## Mean nearest-neighbour distance and surface energy for a set of films with (10-10) faces that contain cobalt

The following table presents calculated values of the mean nearest-neighbour distance and surface energy for 11 films with (10-10) faces that contain cobalt. The calculations were performed in UPET with PET-OMat-S.

```
crystal          crystal structure    film  mean nearest-neighbour distance (Å)  surface energy (J/m²)
Co3Mo(10-10)              P6_3/mmc   4.4 Å                               2.4348                    2.7
NbCo3(10-10)              P6_3/mmc   9.0 Å                               2.4436                    2.5
CoNi(10-10)                   R-3m   4.9 Å                               2.4032                    2.4
Co(10-10)                 P6_3/mmc   6.5 Å                               2.4393                    2.3
CoRh(10-10)                   R-3m   5.3 Å                               2.4859                    2.2
CoPt(10-10)                   R-3m   6.2 Å                               2.5083                    2.0
Co2NiSi6(10-10)              P-3m1   9.8 Å                               2.2960                    1.7
FeCo2Si6(10-10)              P-3m1  13.0 Å                               2.3000                    1.7
CoPd(10-10)                   R-3m   6.1 Å                               2.4822                    1.6
CoNi2Si6(10-10)              P-3m1   9.9 Å                               2.2949                    1.5
CoSn(10-10)                 P6/mmm  15.1 Å                               2.5842                    1.3
```

No clear connection between the mean nearest-neighbour distance and the surface energy can be discerned in these data. Although the mean nearest-neighbour distance of CoRh(10-10) (2.4859 Å) is close to that of CoPd(10-10) (2.4822 Å), the two differ markedly in surface energy, with 2.2 J/m² and 1.6 J/m². The mean nearest-neighbour distance ranges from 2.2949 Å for CoNi2Si6(10-10) to 2.5842 Å for CoSn(10-10).